Computed density of states near the Fermi level, lattice parameter c and mean nearest-neighbour distance of selected crystals of space group P-62m that contain phosphorus

This section collects density of states near the Fermi level, lattice parameter c and mean nearest-neighbour distance for 11 crystals of space group P-62m that contain phosphorus. All values are my own PBEsol results from Quantum ESPRESSO.

| crystal | DOS within 0.2 eV of the Fermi level (states/eV per atom) | c (Å) | mean nearest-neighbour distance (Å) |
|---|---|---|---|
| Ni6Ge2P | 0.226 | 3.1728 | 2.2788 |
| Ta2NbP3 | 0.359 | 3.2219 | 2.4158 |
| TaGaP | 0.458 | 3.3424 | 2.5833 |
| TiCrP | 0.527 | 3.2004 | 2.3789 |
| PdPtP | 0.576 | 3.7327 | 2.3677 |
| Ni2P | 0.598 | 3.3234 | 2.2351 |
| ZrRuP | 0.634 | 3.7697 | 2.5261 |
| MnCuP | 0.682 | 3.3167 | 2.2640 |
| TiOsP | 0.716 | 3.6749 | 2.4424 |
| V3P2Se3 | 0.811 | 3.0242 | 2.4251 |
| Mn2P | 0.871 | 3.2128 | 2.2932 |

I find the largest value of density of states near the Fermi level for Mn2P, 0.871 states/eV per atom, and the smallest for Ni6Ge2P, 0.226 states/eV per atom. The density of states near the Fermi level and the lattice parameter c do not follow each other in any clear way here.